Calculated transverse speed of sound and band gap of crystals that contain chlorine

Calculations with r2SCAN, run in the unnamed plane-wave code, supply the transverse speed of sound and band gap of the 7 crystals that contain chlorine in the table.

```
crystal            structure  transverse speed of sound (km/s)  band gap (eV)
CsSnCl3     cubic perovskite                              1.79           1.03
Cs2PtI2Cl2              Cmmm                              1.16           1.72
KAg2Cl3                 Immm                              1.42           2.20
Cu2BrCl                P-4m2                              1.48           0.94
LiAgCl2               Pmn2_1                              1.18           2.87
K2Na3Cl5              I4/mmm                              2.49           5.64
CuCl             zinc blende                              1.47           0.97
```

Of all entries, K2Na3Cl5 shows the largest band gap (5.64 eV), while Cu2BrCl shows the smallest (0.94 eV). The band gap and the transverse speed of sound show no clear relation in this table.